These are calculated values, not measured ones: density and minimum optical phonon frequency for 8 crystals that contain aluminium, computed with PBE+D4 using CP2K.

| crystal | structure | density (g/cm³) | min. optical phonon at Γ (cm⁻¹) |
|---|---|---|---|
| AlBP2 | P-6m2 | 2.2 | -274.6 |
| GaAlP2 | P-4m2 | 3.3 | -131.1 |
| GaAlAs2 | P-4m2 | 4.5 | -89.4 |
| AlGa2As3 | P3m1 | 4.7 | -48.2 |
| GaAlSb2 | P-4m2 | 4.9 | -45.7 |
| AlAgSe2 | I-42d | 5.0 | 16.1 |
| AlTlP2 | R3m | 5.1 | 61.2 |
| AlGa2As2N | I-4m2 | 4.9 | 73.7 |

AlBP2 sits at the low end with a minimum optical phonon frequency of -274.6 cm⁻¹, and AlGa2As2N at the high end with 73.7 cm⁻¹. There is a tendency for the density to be higher where the minimum optical phonon frequency is higher.

AlGa2As2N has a higher minimum optical phonon frequency than AlAgSe2 (73.7 cm⁻¹ vs. 16.1 cm⁻¹), yet the density of AlGa2As2N is lower: 4.9 g/cm³ vs. 5.0 g/cm³. Replacing one element by the next one down its group increases the minimum optical phonon frequency at each step: GaAlP2 -131.1 cm⁻¹, GaAlAs2 -89.4 cm⁻¹, GaAlSb2 -45.7 cm⁻¹. Split the table into the 3 crystals that contain phosphorus and the others: the mean minimum optical phonon frequency is -114.8 cm⁻¹ for the first group and -18.7 cm⁻¹ for the second.

Read the negative values in the phonon table as imaginary frequencies. An imaginary frequency tells you the structure is not stable in this form.